The table below lists the density of states near the Fermi level, maximum shift of a host atom and defect formation energy of 9 aluminium interstitials, calculated with PBEsol in VASP 6.6.1.

| crystal | crystal structure | defect | DOS within 0.4 eV of the Fermi level (states/eV per atom) | max. shift of a host atom (Å) | defect formation energy (eV) |
|---|---|---|---|---|---|
| Al3InC3 | P-6m2 | Al interstitial, cell of 29 atoms | 0.1 | 0.24 | -1.01 |
| Al4CuRu | P4/mmm | Al interstitial, cell of 25 atoms | 0.4 | 0.12 | 0.77 |
| Al7GaAs8 | C2/m | Al interstitial, cell of 33 atoms | 0.2 | 0.47 | 0.96 |
| BaAl9Fe2 | P6/mmm | Al interstitial, cell of 25 atoms | 0.4 | 1.10 | 1.38 |
| Al12W | Im-3 | Al interstitial, cell of 27 atoms | 0.3 | 0.61 | 2.20 |
| Ti2AlN | P6_3/mmc | Al interstitial, cell of 33 atoms | 0.4 | 0.84 | 3.32 |
| AlAg | WC type | Al interstitial, +0.8% biaxial strain in the (0001) plane, cell of 37 atoms | 0.3 | 2.03 | 3.48 |
| YAl3 | P6_3/mmc | Al interstitial, cell of 25 atoms | 0.3 | 1.08 | 3.69 |
| Hf2Al3 | Fdd2 | Al interstitial, cell of 31 atoms | 0.4 | 0.94 | 3.89 |

There was a general trend in the table for the defect formation energy to be higher when the maximum shift of a host atom was larger. The trend did not hold for the Al interstitial in BaAl9Fe2 and the Al interstitial in Ti2AlN: the Al interstitial in BaAl9Fe2 had the larger maximum shift of a host atom (1.10 Å, against 0.84 Å for the Al interstitial in Ti2AlN), but its defect formation energy, 1.38 eV, was lower than that of the Al interstitial in Ti2AlN, 3.32 eV.

Defect energies are for neutral defects, with atoms exchanged with the pure elements.